Maximum zone-centre phonon frequency without LO shift, minimum optical phonon frequency and shear modulus across crystals of three elements

The table lists 11 crystals of three elements with their maximum zone-centre phonon frequency without LO shift, minimum optical phonon frequency and shear modulus. All values come from PET-MAD-S 1.6+D3(BJ) calculations run in UPET 0.3.1.

```
crystal   structure  max. phonon at Γ, no LO shift (cm⁻¹)  min. optical phonon at Γ (cm⁻¹)  shear modulus (GPa)
WMoO4            Cm                                   747                           204.45                 71.5
Ga3In2N5         C2                                   659                           140.11                 83.0
IrPS         Pmn2_1                                   487                           127.02                112.5
Ru4Si3Ge         R3                                   408                           128.95                 73.5
As4P3Br3         Cm                                   375                            26.04                 10.0
GeSeS          C2/m                                   358                            93.40                 20.4
In8As5P3        R3m                                   327                            22.75                 25.8
Hf3Se2S4       C2/m                                   316                            52.32                 19.9
ZrSn3Se8      P-3m1                                   258                            58.01                 19.5
LiSbBr4        R-3m                                   241                           -29.81                 10.7
Hg2SeS        P-4m2                                   224                            22.76                 12.3
```

- IrPS has the highest shear modulus here, 112.5 GPa. As4P3Br3 has the lowest, 10.0 GPa.
- Put the shear modulus next to the minimum optical phonon frequency. Where the shear modulus is higher, the minimum optical phonon frequency is mostly higher as well.
- Compare IrPS with WMoO4. The shear modulus is 112.5 GPa for IrPS and 71.5 GPa for WMoO4. The minimum optical phonon frequency is 127.02 cm⁻¹ for IrPS and 204.45 cm⁻¹ for WMoO4. So here the trend breaks, since the minimum optical phonon frequency of IrPS is lower.

If you see a negative phonon frequency below, read it as imaginary. Imaginary frequencies mean the structure is not stable. It would not stay in this form.